## The transverse speed of sound, maximum zone-centre phonon frequency without LO shift, longitudinal speed of sound and minimum optical phonon frequency of crystals that contain germanium, as calculated

Below are the transverse speed of sound, maximum zone-centre phonon frequency without LO shift, longitudinal speed of sound and minimum optical phonon frequency of 11 crystals that contain germanium, all calculated with PBEsol in VASP.

| crystal | structure | transverse speed of sound (km/s) | max. phonon at Γ, no LO shift (cm⁻¹) | longitudinal speed of sound (km/s) | min. optical phonon at Γ (cm⁻¹) |
|---|---|---|---|---|---|
| HfSiGe4N8 | R3m | 4.13 | 951.26 | 7.48 | 144 |
| TiGeP2O | Cc | 2.12 | 714.09 | 3.30 | 67 |
| SiGeN2O | P2_1 | 4.48 | 985.47 | 7.23 | 157 |
| Zn2GeSn2O8 | C2/m | 2.21 | 687.99 | 3.98 | 86 |
| Ge4TeSe2S | Pmmm | 2.86 | 181.87 | 4.70 | −119 |
| K2BaGeO4 | I-4 | 1.37 | 697.53 | 3.66 | 25 |
| SiGeSn2O8 | I-4 | 3.00 | 846.54 | 6.56 | 98 |
| Pt2GeCO2 | Pc | 2.03 | 1120.76 | 3.88 | 76 |
| BaLiAgGeSe4 | I-4 | 1.78 | 321.90 | 3.42 | 39 |
| GeSnS2 | P4/mmm | 2.80 | 169.76 | 4.87 | −154 |
| Ba3GeS4 | Pm-3m | 2.45 | 212.64 | 4.41 | −213 |

On the whole, the longitudinal speed of sound rises with the transverse speed of sound in this table. Against this, TiGeP2O has a higher transverse speed of sound than K2BaGeO4 (2.12 km/s against 1.37 km/s), while its longitudinal speed of sound is lower: 3.30 km/s against 3.66 km/s. The 3 crystals that contain silicon have a mean longitudinal speed of sound of 7.09 km/s, and the others one of 4.03 km/s. HfSiGe4N8 has the highest longitudinal speed of sound in the table, at 7.48 km/s, and TiGeP2O the lowest, at 3.30 km/s. About the phonon table: frequencies shown with a minus sign are imaginary, so the structure they belong to is not stable as given.